### Calculated values of Debye temperature, elastic constant C11 and lattice parameter a for crystals with the half-Heusler structure

Here we gather the calculated Debye temperature, elastic constant C11 and lattice parameter a of 8 crystals with the half-Heusler structure. Every value was obtained with PET-OMat-S+D3(BJ) using UPET.

| crystal | elastic Debye temperature (K) | C11 (GPa) | a (Å) |
|---|---|---|---|
| LiTlC | 358.3 | 199 | 5.512 |
| TiPdGe | 355.7 | 200 | 5.892 |
| LiInC | 486.7 | 219 | 5.360 |
| NbRuBi | 256.0 | 238 | 6.260 |
| TiPtSi | 373.4 | 243 | 5.831 |
| LiZnN | 662.3 | 286 | 4.852 |
| LiGaC | 767.6 | 331 | 4.920 |
| LiAlC | 1095.7 | 364 | 4.855 |

Of all the crystals in the table, NbRuBi has the largest lattice parameter a, at 6.260 Å, whereas LiZnN has the smallest lattice parameter a, at 4.852 Å. On the whole, the Debye temperature and the lattice parameter a move in opposite directions: where the Debye temperature is higher, the lattice parameter a is mostly smaller, with some exceptions. A counterexample is provided by TiPtSi, whose Debye temperature of 373.4 K is higher than the 358.3 K of LiTlC, while its lattice parameter a (5.831 Å) is nevertheless larger than the 5.512 Å of LiTlC. A clear group trend appears in LiAlC 4.855 Å, LiGaC 4.920 Å, LiInC 5.360 Å, LiTlC 5.512 Å: as one element is exchanged for its heavier neighbour in the same group, the lattice parameter a grows at every step. The 5 crystals that contain lithium have a mean lattice parameter a of 5.100 Å, compared with 5.994 Å for the remaining ones.